## Density and volume per atom of crystals that contain phosphorus

For 11 crystals that contain phosphorus, we compute the density and volume per atom with PBE, using the unnamed code, and collect the results in the table below.

| crystal | structure | density (g/cm³) | volume per atom (Å³) |
|---|---|---|---|
| Al2P3 | P4/mmm | 2.94 | 16.58 |
| Ga3AsP2 | P-4m2 | 4.40 | 21.77 |
| B3Sb2P | P4/mmm | 3.95 | 21.50 |
| CuP | P4/mmm | 5.87 | 13.38 |
| CdP | Cmcm | 5.63 | 21.13 |
| Ga2InP3 | P-3m1 | 5.19 | 18.50 |
| BP | Pbcn | 2.51 | 13.80 |
| GaIn2P3 | R-3m | 4.71 | 23.03 |
| Al2BP3 | P3m1 | 2.45 | 17.81 |
| Zr3P2 | P4/mbm | 6.23 | 17.90 |
| LiP2 | P6_422 | 2.24 | 17.00 |

We find no clear connection between the volume per atom and the density of these crystals. Dividing the mean atomic mass (in u) by the volume per atom (in Å³) gives the density once the result is multiplied by 1.6605 to convert it to g/cm³. Al2BP3 and Zr3P2 have nearly the same volume per atom (17.81 Å³ and 17.90 Å³), but their densities differ clearly (2.45 g/cm³ and 6.23 g/cm³).